The table below lists the distance to the site's neighbours, change in volume per atom and density of states near the Fermi level of 9 point defects in crystals that contain tellurium, all calculated with PBE+D3(BJ) in GPAW 26.7.0.

```
crystal,crystal structure,defect,mean distance to neighbours (Å),change in volume (%),DOS within 0.4 eV of the Fermi level (states/eV per atom)
Hf4Te3Se5,Cm,20% P,2.566,-3.761,0.30
Hf4Te5Se3,P3m1,16.7% P,2.563,-1.921,0.30
Pt2TeSeS2,Pm,"Br-doped, cell of 24 atoms",2.614,1.129,0.31
In2Te3,R-3m,8.33% Bi,3.124,-0.081,0.40
Sn2TeSeS2,P3m1,25% As,2.750,-0.865,0.40
ZnCu5Te2S4,P3m1,25% P,2.226,-0.439,0.45
IrTe2,C2/m,"25% Al, +0.75% biaxial strain in the (11-20) plane",2.756,1.664,0.51
TaTeSe,R3m,8.33% Bi,2.927,2.244,0.56
NbTeSe,P3m1,25% Sb,2.903,0.202,0.77
```

Here density of states near the Fermi level and change in volume per atom go hand in hand. Where the density of states near the Fermi level is higher, the change in volume per atom is usually larger too. Not every crystal fits. ZnCu5Te2S4 with 25% P has a density of states near the Fermi level of 0.45 states/eV per atom and Br-doped Pt2TeSeS2 one of 0.31 states/eV per atom, so the density of states near the Fermi level of ZnCu5Te2S4 with 25% P is higher. Yet the change in volume per atom of ZnCu5Te2S4 with 25% P is smaller: −0.439 % against 1.129 %. A further case involves NbTeSe with 25% Sb and IrTe2 with 25% Al: although NbTeSe with 25% Sb has the higher density of states near the Fermi level, 0.77 states/eV per atom to the 0.51 states/eV per atom of IrTe2 with 25% Al, the change in volume per atom of NbTeSe with 25% Sb is smaller, 0.202 % against 1.664 %.